For each of 10 films that contain bromine, the table lists the band gap, electron affinity and mean nearest-neighbour distance. These are computed values, obtained with PBEsol as implemented in SIESTA 5.4.2.

| crystal | crystal structure | film | band gap (eV) | electron affinity (eV) | mean nearest-neighbour distance (Å) |
|---|---|---|---|---|---|
| Cs3BrCl2(10-10) | P-3m1 | 8.6 Å | 3.844 | 1.0 | 3.22 |
| RbBr(110) | rock salt | 19.4 Å | 3.942 | 1.2 | 3.37 |
| Li4BrCl3(11-20) | R-3m | 9.3 Å | 4.731 | 1.3 | 2.48 |
| NaBr(001) | rock salt | 14.8 Å | 4.381 | 1.8 | 2.94 |
| CaBr2(001) | rutile | 4.4 Å | 5.107 | 2.1 | 2.77 |
| TlBr(110) | rock salt | 9.3 Å | 2.730 | 2.5 | 3.12 |
| RbBrO3(11-20) | R3m | 6.1 Å | 3.926 | 2.7 | 1.94 |
| TlSbPBr(11-20) | R3m | 6.0 Å | 0.809 | 3.7 | 2.74 |
| Cs2PtBr6(110) | – | 8 Å, Br at the surface | 1.454 | 4.7 | 2.73 |
| Cs2PtI2Br4(110) | – | 8 Å, I at the surface | 0.699 | 4.7 | 2.78 |

As a rule, the electron affinity is smaller where the band gap is larger, though the rule is not strict. Compare CaBr2(001) with Cs3BrCl2(10-10). The band gap of CaBr2(001) is larger (5.107 eV against 3.844 eV), while its electron affinity is larger (2.1 eV against 1.0 eV), contrary to the tendency.